**Computed density of states near the Fermi level and mean nearest-neighbour distance of selected crystals that contain germanium**

Calculations with r2SCAN in GPAW were carried out for 9 crystals that contain germanium, and the resulting density of states near the Fermi level and mean nearest-neighbour distance are collected below.

| crystal | DOS within 0.2 eV of the Fermi level (states/eV per atom) | mean nearest-neighbour distance (Å) |
|---|---|---|
| Cu3Ge (Cu3Au type) | 0.3 | 2.600 |
| Si4GeSn3 (P2) | 0.0 | 2.489 |
| Zr6NiGe2 (P-62m) | 1.0 | 2.765 |
| HfSiGe (Fdd2) | 0.3 | 2.668 |
| ZrSi3Ge3C (P3m1) | 0.1 | 2.238 |
| PtGe (Pnma) | 0.2 | 2.484 |
| Ta3Ge5 (P4/mmm) | 0.7 | 2.810 |
| Ge5Sn (P3m1) | 0.0 | 2.486 |
| Pt3W2Ge (Cm) | 0.5 | 2.664 |

On the whole, the density of states near the Fermi level is higher where the mean nearest-neighbour distance is larger, although the tendency is not strict. An exception is seen for Si4GeSn3 and PtGe: Si4GeSn3 has the larger mean nearest-neighbour distance of the two (2.489 Å against 2.484 Å), yet its density of states near the Fermi level is lower (0.0 states/eV per atom against 0.2 states/eV per atom). Values of the mean nearest-neighbour distance range from 2.238 Å for ZrSi3Ge3C to 2.810 Å for Ta3Ge5.